Table of mean nearest-neighbour distance and electron affinity for films with (110) faces

For 7 films with (110) faces, the table gives the mean nearest-neighbour distance and electron affinity as calculated with WC in SIESTA.

```
crystal       crystal structure                    film  mean nearest-neighbour distance (Å)  electron affinity (eV)
K2IBr(110)               P4/mmm                   8.9 Å                               3.4318                     1.4
SrTe(110)             rock salt                   9.5 Å                               3.2051                     1.9
TlCuSe2(110)              I-42d                   6.2 Å                               2.4412                     4.8
GaAs(110)           zinc blende                   4.0 Å                               2.4192                     3.5
SnS2(110)                 I-42d                  11.7 Å                               2.3941                     5.0
CdO(110)                      –  9 Å, Cd at the surface                               2.1494                     5.2
FeN(110)            zinc blende                   6.0 Å                               1.7640                     5.0
```

Looking at the electron affinity column, the largest value belongs to CdO(110) (5.2 eV) and the smallest to K2IBr(110) (1.4 eV). A larger electron affinity mostly goes with a smaller mean nearest-neighbour distance in this table. Compare TlCuSe2(110) with GaAs(110). The electron affinity of TlCuSe2(110) is larger (4.8 eV against 3.5 eV), while its mean nearest-neighbour distance is larger (2.4412 Å against 2.4192 Å).